## Ionisation energy, electron affinity and minimum direct gap across films that contain cadmium, computed values

The table below lists the ionisation energy, electron affinity and minimum direct gap of 7 films that contain cadmium, all calculated with PW91 in VASP. We did not relax the structures with the same method. They had been relaxed with PBEsol before these calculations.

```json
[
  {"crystal": "CdAs(010)", "crystal structure": "Pbca", "film": "11.7 Å", "ionisation energy (eV)": 4.7, "electron affinity (eV)": 4.2, "minimum direct gap (eV)": 0.5},
  {"crystal": "ZnCdTe2(110)", "crystal structure": "I-42d", "film": "11.1 Å", "ionisation energy (eV)": 5.2, "electron affinity (eV)": 3.7, "minimum direct gap (eV)": 1.5},
  {"crystal": "CdHgS2(11-20)", "crystal structure": "P3m1", "film": "4.2 Å", "ionisation energy (eV)": 5.9, "electron affinity (eV)": 4.0, "minimum direct gap (eV)": 1.9},
  {"crystal": "CdHgTeS(11-20)", "crystal structure": "P3m1", "film": "8.7 Å", "ionisation energy (eV)": 5.4, "electron affinity (eV)": 4.1, "minimum direct gap (eV)": 1.3},
  {"crystal": "ZnCdSeS(11-20)", "crystal structure": "R3m", "film": "8.1 Å", "ionisation energy (eV)": 5.9, "electron affinity (eV)": 4.1, "minimum direct gap (eV)": 1.8},
  {"crystal": "ZnCdSe2(11-20)", "crystal structure": "P3m1", "film": "4.1 Å", "ionisation energy (eV)": 6.0, "electron affinity (eV)": 3.6, "minimum direct gap (eV)": 2.4},
  {"crystal": "CdPb2SeS2(10-10)", "crystal structure": "P-3m1", "film": "7.1 Å", "ionisation energy (eV)": 5.1, "electron affinity (eV)": 4.0, "minimum direct gap (eV)": 1.2}
]
```

In the minimum direct gap column the two ends are ZnCdSe2(11-20) and CdAs(010): ZnCdSe2(11-20) has the largest minimum direct gap with 2.4 eV, and CdAs(010) the smallest minimum direct gap with 0.5 eV. Most crystals with a higher ionisation energy also show a larger minimum direct gap, but this holds as a tendency rather than a rule.

An example that breaks the trend is CdHgTeS(11-20), which has a higher ionisation energy than ZnCdTe2(110) (5.4 eV and 5.2 eV) but a minimum direct gap that is smaller (1.3 eV and 1.5 eV). The mean minimum direct gap is 1.9 eV among the 3 crystals that contain zinc and 1.2 eV among the rest.